**Minimum optical phonon frequency, maximum zone-centre phonon frequency without LO shift and volume per atom of selected crystals that contain indium**

All values below are calculated results, not measurements: minimum optical phonon frequency, maximum zone-centre phonon frequency without LO shift and volume per atom of 13 crystals that contain indium, obtained with PBE using SIESTA.

| crystal | min. optical phonon at Γ (cm⁻¹) | max. phonon at Γ, no LO shift (cm⁻¹) | volume per atom (Å³) |
|---|---|---|---|
| InAlSb2 (R3m) | 40.9 | 304 | 33.40 |
| ScInN2 (Pmmn) | 109.0 | 550 | 12.43 |
| Sc2InN3 (Immm) | 133.0 | 530 | 12.13 |
| In2PN (P3m1) | 58.4 | 461 | 21.43 |
| InBAsP (Pmm2) | 70.3 | 595 | 19.81 |
| AlIn2As3 (I-4m2) | 50.7 | 338 | 27.80 |
| InAlSb2 (P3m1) | 38.6 | 299 | 33.37 |
| LiIn2Ge (F-43m) | 69.5 | 201 | 23.24 |
| In4Cu (Ccce) | 32.4 | 161 | 24.34 |
| LuIn3 (Cu3Au type) | 83.5 | 135 | 24.58 |
| In4CuPd (I422) | 72.6 | 191 | 20.90 |
| YInN2 (I4_1/amd) | 115.7 | 471 | 14.14 |
| AlInAs2 (R3m) | 56.0 | 345 | 26.68 |

Volume per atom ranges from 12.13 Å³ for Sc2InN3 to 33.40 Å³ for InAlSb2 (R3m). As volume per atom goes up, minimum optical phonon frequency mostly goes down: entries with a larger volume per atom usually show a lower minimum optical phonon frequency.

AlIn2As3 and In4Cu do not fit the tendency. The volume per atom of AlIn2As3 is larger (27.80 Å³ against 24.34 Å³), while its minimum optical phonon frequency is higher (50.7 cm⁻¹ against 32.4 cm⁻¹). Mean volume per atom: 30.31 Å³ for the 4 crystals that contain aluminium, 19.22 Å³ for the remaining ones.